**The minimum direct gap and ionisation energy of films that contain gallium**

Calculations with PBE in Quantum ESPRESSO give the minimum direct gap and ionisation energy for each of the 8 films that contain gallium in the table. Before these calculations, the structures had been relaxed with PBEsol.

```
crystal	crystal structure	film	minimum direct gap (eV)	ionisation energy (eV)
GaAlN2(110)	P4/mmm	6.2 Å	1.39	4.3
GaAlSb2(11-20)	R3m	13.0 Å	0.85	4.6
AlGaInSb3(11-20)	P3m1	8.9 Å	1.09	4.6
GaAs(110)	zinc blende	4.0 Å	1.73	5.2
GaInP2(110)	I-42d	8.0 Å	1.61	5.3
AlGaPN(11-20)	P3m1	7.0 Å	1.14	5.3
GaP(110)	zinc blende	7.7 Å	1.81	5.4
Ga2O3(100)	–	12 Å, Ga at the surface	2.31	7.0
```

The highest ionisation energy belongs to Ga2O3(100), at 7.0 eV. The lowest ionisation energy belongs to GaAlN2(110), at 4.3 eV. The ionisation energy mostly follows the minimum direct gap: crystals with a larger minimum direct gap generally show a higher ionisation energy. The trend does not hold for GaAlN2(110) and GaAlSb2(11-20). Although GaAlN2(110) has the larger minimum direct gap, 1.39 eV compared with 0.85 eV, its ionisation energy of 4.3 eV is lower than that of GaAlSb2(11-20), 4.6 eV. The 4 crystals that contain aluminium have a mean ionisation energy of 4.7 eV. For the others, the mean is 5.7 eV.